## Bulk modulus, mean nearest-neighbour distance and shear modulus in a set of crystals of space group P-3m1

This table collects PET-OMat-S results for the bulk modulus, mean nearest-neighbour distance and shear modulus of 20 crystals of space group P-3m1. I performed the calculations with UPET. Unlike the other columns, the mean atomic mass requires no calculation and is derived from the formula alone.

```
crystal       bulk modulus (GPa)  mean atomic mass (u)  mean nearest-neighbour distance (Å)  shear modulus (GPa)
MgTl2C2                       54                 91.42                                2.385                    9
Na6BiP                        19                 47.24                                3.005                   10
La2TeS2                       53                 93.91                                2.959                   22
Pb6SeS5                       48                123.54                                3.013                   26
Fe3Co4Ni2Ge3                 160                 61.55                                2.467                   27
NiAgSn2                       71                101.00                                2.657                   27
GeSn2S3                       56                 67.70                                2.835                   28
Ti3Cu2Mo                     138                 61.11                                2.663                   35
Al6Cu2Ru                     100                 43.34                                2.505                   36
TiAl2Pt3                     176                114.51                                2.618                   49
TiAl2Ni3                     159                 46.32                                2.522                   59
Ta2Mo                        208                152.62                                2.777                   60
Cr2Si                        150                 44.03                                2.454                   70
Ba2LaAl3O9                   156                 42.57                                2.110                   73
CaAl2C2                      120                 23.61                                2.193                  104
Al3Fe2Ni                     171                 41.89                                2.465                  111
ZrV2N3                       233                 39.19                                2.125                  114
Ta2CrC3                      255                 74.99                                2.166                  170
Hf2TaC3                      255                 95.66                                2.279                  185
VWN2                         350                 65.70                                2.112                  233
```

At the upper end of the bulk modulus values lies VWN2 with 350 GPa. At the lower end lies Na6BiP with 19 GPa. I observe a tendency for the shear modulus to increase along with the bulk modulus, with some exceptions. Compare Fe3Co4Ni2Ge3 and CaAl2C2. The bulk modulus of Fe3Co4Ni2Ge3 is higher (160 GPa against 120 GPa), but its shear modulus is lower (27 GPa against 104 GPa), contrary to the tendency. The mean bulk modulus is 52 GPa for the 3 crystals that contain sulfur and 163 GPa for those that do not.